### Table of shear modulus, elastic constant C11 and isotopically pure lattice thermal conductivity at 300 K for crystals that contain cadmium

Here are 8 crystals that contain cadmium. The columns show shear modulus, elastic constant C11 and isotopically pure lattice thermal conductivity at 300 K. These are calculated values. The method is r2SCAN, and the program is the unnamed code.

```
crystal	structure	shear modulus (GPa)	C11 (GPa)	lattice thermal conductivity at 300 K, single isotopes (W/(m K))
CdSiAs2	I-42d	34.7	104.9	8.11
CdS	wurtzite	16.9	84.3	15.52
ZnCd3Te2Se2	P3m1	14.9	63.8	5.15
In2CdO4	spinel	47.5	188.2	16.65
CdGeAs2	I-42d	31.0	92.5	7.57
Mg2ZnCdO4	P3m1	36.9	171.1	22.03
CdPbAs2	I-42d	20.9	65.8	8.73
CdTe	zinc blende	14.1	51.6	6.63
```

The top value of the isotopically pure lattice thermal conductivity at 300 K belongs to Mg2ZnCdO4: 22.03 W/(m K). The bottom value belongs to ZnCd3Te2Se2: 5.15 W/(m K). Compare the elastic constant C11 with the isotopically pure lattice thermal conductivity at 300 K. Crystals with a higher elastic constant C11 mostly have a higher isotopically pure lattice thermal conductivity at 300 K too. This is a tendency, not a rule.

CdSiAs2 and CdS break this trend. CdSiAs2 has the higher elastic constant C11 of the two, 104.9 GPa against 84.3 GPa. Yet its isotopically pure lattice thermal conductivity at 300 K is lower: 8.11 W/(m K) against 15.52 W/(m K). A further exception follows. For CdGeAs2, the elastic constant C11 is 92.5 GPa. For CdPbAs2, it is 65.8 GPa. So CdGeAs2 has the higher elastic constant C11. But the isotopically pure lattice thermal conductivity at 300 K of CdGeAs2 is lower, at 7.57 W/(m K) against 8.73 W/(m K) for CdPbAs2.